Effective electron mass, formation energy and volume per atom of crystals that contain niobium

For 9 crystals that contain niobium we calculated the effective electron mass, formation energy and volume per atom with r2SCAN in the unnamed plane-wave code, and the table collects those values.

```
crystal	structure	electron mass (mₑ)	formation energy (eV/atom)	volume per atom (Å³)
RbKNb2O6	P4/mmm	0.42	-2.7225	13.0
Ba3TaNbO8	R3m	0.45	-3.1976	17.5
Ta2NbSbO10	Pmm2	0.58	-2.5524	12.4
Sr5Ta2Nb2O15	P-3m1	0.77	-3.2662	13.3
LuNbS4	I4_1/a	0.86	-1.4226	22.1
ScNbO4	Cmmm	0.89	-3.3095	11.9
Hf2NbAlO8	I-4	1.54	-3.4077	10.5
Sc2TaNbO8	P2	2.08	-3.4271	11.6
BaNb2O6	P-31m	2.64	-3.1063	15.6
```

Among these crystals, LuNbS4 has the highest formation energy, -1.4226 eV/atom, while Sc2TaNbO8 has the lowest, -3.4271 eV/atom. There's a tendency here. Where the formation energy is higher, the volume per atom is usually larger as well. Against the trend, Ta2NbSbO10 has a higher formation energy than Ba3TaNbO8, -2.5524 eV/atom against -3.1976 eV/atom, and a volume per atom that is smaller, 12.4 Å³ against 17.5 Å³.

These calculations do not settle whether the crystals can be made. Some of them have only ever existed on paper.